Using VASP with PBE0, the gap between filled and empty levels and maximum atomic spin moment of 12 point defects in crystals that contain titanium were calculated, and they are listed in the following table. The calculations used crystal structures that had been relaxed beforehand with r2SCAN.

| crystal | crystal structure | defect | gap between filled and empty levels (eV) | max. spin moment of an atom (μB) |
|---|---|---|---|---|
| Mg2TiSiO6 | R3 | Mg-on-Ti antisite, cell of 40 atoms | 0.000 | 0.34 |
| TiSn3S8 | R-3m | P-doped, cell of 24 atoms | 1.757 | 0.34 |
| TiO2 | Pbcn | 25% Ga | 2.158 | 0.42 |
| TiGeO4 | I4_1/a | Nb-doped, cell of 24 atoms | 0.000 | 0.46 |
| Zr2HfTiO8 | C222 | 12.5% N | 2.884 | 0.54 |
| MgZrTiO5 | Amm2 | 5% N | 3.212 | 0.55 |
| BaTiO3 | Pm | Ti vacancy, cell of 29 atoms | 0.000 | 0.61 |
| SrTiO3 | cubic perovskite | Ir-doped, cell of 40 atoms | 1.630 | 0.67 |
| Zr3TiO8 | I-42m | Zr vacancy (8-fold site), cell of 23 atoms | 1.327 | 0.69 |
| HfTiO4 | P2_12_12 | Hf vacancy, cell of 23 atoms | 2.586 | 0.70 |
| TiSnPb2O6 | R3m | Sb-doped, cell of 30 atoms | 1.544 | 0.80 |
| ZrHfTiGeO8 | I-4 | Cu interstitial, cell of 25 atoms | 2.569 | 0.86 |

The 3 crystals that contain hafnium have a mean gap between filled and empty levels of 2.680 eV, while the others have one of 1.292 eV. In this table, the maximum atomic spin moment and the gap between filled and empty levels show no clear relation.